Calculated lattice parameter c and band gap of crystals of space group P-3m1 that contain iodine

Listed here are 7 crystals of space group P-3m1 that contain iodine together with their lattice parameter c and band gap. The calculations used r2SCAN as implemented in the unnamed code.

| crystal | c (Å) | band gap (eV) |
|---|---|---|
| Cu3IBr2 | 9.4030 | 0.28 |
| Ag3IBr2 | 10.1146 | 1.22 |
| Cs2RbGe3I9 | 10.2689 | 0.57 |
| Cs2RbSn3I9 | 10.7660 | 0.45 |
| Cs2RbPb3I9 | 10.9673 | 1.71 |
| K3I2Cl | 11.8570 | 4.46 |
| Cs2V2I3Br3 | 13.4176 | 1.54 |

The lattice parameter c is largest for Cs2V2I3Br3 and smallest for Cu3IBr2, at 13.4176 Å and 9.4030 Å respectively. As a rule, the entries with a larger lattice parameter c are also those with a larger band gap. The trend does not hold for Cs2RbSn3I9 and Ag3IBr2. Although the lattice parameter c of Cs2RbSn3I9 is larger (10.7660 Å versus 10.1146 Å), its band gap is smaller (0.45 eV versus 1.22 eV). The lattice parameter c increases step by step along Cs2RbGe3I9 10.2689 Å, Cs2RbSn3I9 10.7660 Å, Cs2RbPb3I9 10.9673 Å, in which a single element moves down its group.